Calculated work function and density of states near the Fermi level of films that contain vanadium

All values of work function and density of states near the Fermi level in the table refer to 9 films that contain vanadium and were computed with CP2K 2026.2 at the LDA level. Prior to these calculations, all structures were relaxed with PBE.

| crystal | crystal structure | film | work function (eV) | DOS within 0.2 eV of the Fermi level (states/eV per atom) |
|---|---|---|---|---|
| V2Cl(001) | C222 | 23.0 Å | 4.883 | 1.37 |
| VO2(001) | rutile | 4.3 Å | 5.345 | 0.41 |
| TiVGe4(110) | F222 | 8.6 Å | 4.113 | 0.66 |
| VB2(11-20) | P6/mmm | 9.0 Å | 5.647 | 0.45 |
| V2AlC(10-10) | P6_3/mmc | 10.1 Å | 4.032 | 0.82 |
| VCoSi(010) | Pnma | 7.1 Å | 4.953 | 1.36 |
| VMoN2(11-20) | P-6m2 | 4.2 Å | 4.511 | 0.76 |
| VNi2(100) | Immm | 6.3 Å | 4.584 | 1.24 |
| TiVSi4(110) | F222 | 8.1 Å | 4.383 | 0.67 |

The work function does not follow the density of states near the Fermi level in any evident way across this set. The work function ranges from 4.032 eV for V2AlC(10-10) to 5.647 eV for VB2(11-20).